We calculated the volume per atom and band gap of 13 crystals that contain lead with r2SCAN, using the unnamed code. The results are listed below. The mean atomic mass was obtained from the formula and is not an output of the runs. These results say nothing about whether each crystal can actually be made, and some are known only from calculations.

| crystal | structure | volume per atom (Å³) | band gap (eV) | mean atomic mass (u) |
|---|---|---|---|---|
| PbTe | zinc blende | 48.32 | 0.8 | 167 |
| GeSn3Pb4 | Cm | 36.85 | 0.0 | 157 |
| Pb7Se2S5 | C2/m | 27.44 | 0.7 | 126 |
| ZrNb2Pb3O9 | P4mm | 13.87 | 0.0 | 70 |
| Si2SnPbAs2P2 | Cm | 19.94 | 0.0 | 74 |
| TiNbPb2O6 | Pmm2 | 12.87 | 0.0 | 65 |
| Ge3Pb2C | P3m1 | 24.41 | 0.0 | 107 |
| Al7Pb | R-3m | 18.47 | 0.0 | 50 |
| HfPbO4 | I4_1md | 13.29 | 1.2 | 75 |
| Mg2SiPb | P6_3/mmc | 24.64 | 0.0 | 71 |
| SnPb2S3 | Immm | 25.98 | 0.2 | 105 |
| SiPb6C5 | Cm | 21.87 | 0.0 | 111 |
| In3Ru2Pb | Pmmm | 21.64 | 0.0 | 126 |

Crystals with a higher mean atomic mass mostly have a larger volume per atom as well. The tendency does not hold for In3Ru2Pb and SnPb2S3. Although In3Ru2Pb has a higher mean atomic mass (126 u against 105 u), its volume per atom of 21.64 Å³ is smaller than the 25.98 Å³ of SnPb2S3. PbTe has the largest volume per atom in the table, 48.32 Å³, and TiNbPb2O6 has the smallest volume per atom, 12.87 Å³.